### Elastic constant C44, volume per atom and density of states near the Fermi level of crystals that contain gold from calculation

Calculated elastic constant C44, volume per atom and density of states near the Fermi level of 11 crystals that contain gold are collected in the table. All values were obtained with PBEsol in the unnamed code.

```
crystal    structure  C44 (GPa)  volume per atom (Å³)  DOS within 0.2 eV of the Fermi level (states/eV per atom)
InAuPd2       P4/mmm      84.89                 16.24                                                      0.179
Ag3Au          Fm-3m      71.24                 16.84                                                      0.271
CdAg2Au        P-3m1      27.46                 17.39                                                      0.281
AlCu5Au2      I4/mmm      90.88                 13.13                                                      0.292
AlAu            R-3m      53.94                 16.57                                                      0.347
In2Au      CdI2 type      21.52                 22.46                                                      0.354
AuSn3     Cu3Au type      16.14                 23.68                                                      0.372
NiAuSnSb        P3m1      40.06                 19.54                                                      0.427
AuRhSn2        P-3m1      53.65                 20.31                                                      0.433
LiScAuSn       F-43m      47.67                 18.10                                                      0.540
Zr4AgAu       P4/mmm      70.98                 20.54                                                      0.595
```

Crystals with a higher elastic constant C44 tend to have a smaller volume per atom. The trend does not hold for Zr4AgAu and CdAg2Au. Although the elastic constant C44 of Zr4AgAu is higher (70.98 GPa compared with 27.46 GPa), its volume per atom is larger, at 20.54 Å³ against 17.39 Å³.